## Computed distance to the site's neighbours and maximum atomic spin moment for point defects in crystals that contain aluminium

The table lists the distance to the site's neighbours and maximum atomic spin moment of 18 point defects in crystals that contain aluminium, calculated with PBEsol in VASP 6.6.1.

```
crystal,crystal structure,defect,mean distance to neighbours (Å),max. spin moment of an atom (μB)
Al2CoCu,P4/mmm,12.5% Mn,2.6641,3.11
AlFe3,Fm-3m,"Si-doped, cell of 32 atoms",2.3927,2.38
VAl3,I4/mmm,11.1% Fe,2.7218,1.65
AlNi,CsCl type,6.25% Cr,2.5059,0.96
AlCo,WC type,"Ru-doped, cell of 36 atoms",2.6066,0.74
Al4Co3Ir,P4/mmm,16.7% Mn,2.4579,0.62
Al2CoNi,P4/mmm,25% Pt,2.5586,0.56
AlGaO3,R-3,16.7% N,2.0035,0.51
ScAl3O6,R3,16.7% N,2.0029,0.50
YAlN2,P3m1,5.56% C,2.2114,0.29
Al2O3,C2/m,"Pb-doped, cell of 30 atoms",2.2824,0.27
GaAlN2,Pmn2_1,"O-doped, cell of 32 atoms",1.9978,0.23
Al5GaN6,P31m,"O-doped, cell of 36 atoms",2.0150,0.23
YAl5N6,P3m1,"Pb-doped, cell of 36 atoms",2.3051,0.17
AlGaIn2O6,R3,"Hg-doped, cell of 40 atoms",2.2620,0.16
AlN,R3m,"Pb-doped, +2.25% biaxial strain in the (111) plane, cell of 32 atoms",2.2521,0.14
AlCuO2,R-3m,"Mg-doped, +0.8% biaxial strain in the (0001) plane, cell of 28 atoms",2.0303,0.12
ScAl2GaO6,R3,"Zn-doped, cell of 40 atoms",2.0899,0.09
```

Crystals with a larger distance to the site's neighbours mostly have a larger maximum atomic spin moment as well. The tendency does not hold between Pb-doped YAl5N6 and AlGaO3 with 16.7% N: the distance to the site's neighbours is 2.3051 Å for Pb-doped YAl5N6 and 2.0035 Å for AlGaO3 with 16.7% N, but the maximum atomic spin moment is 0.17 μB for Pb-doped YAl5N6 and 0.51 μB for AlGaO3 with 16.7% N, so Pb-doped YAl5N6 has the smaller maximum atomic spin moment. Zn-doped ScAl2GaO6 marks the lower end of the maximum atomic spin moment values with 0.09 μB, and Al2CoCu with 12.5% Mn the upper end with 3.11 μB.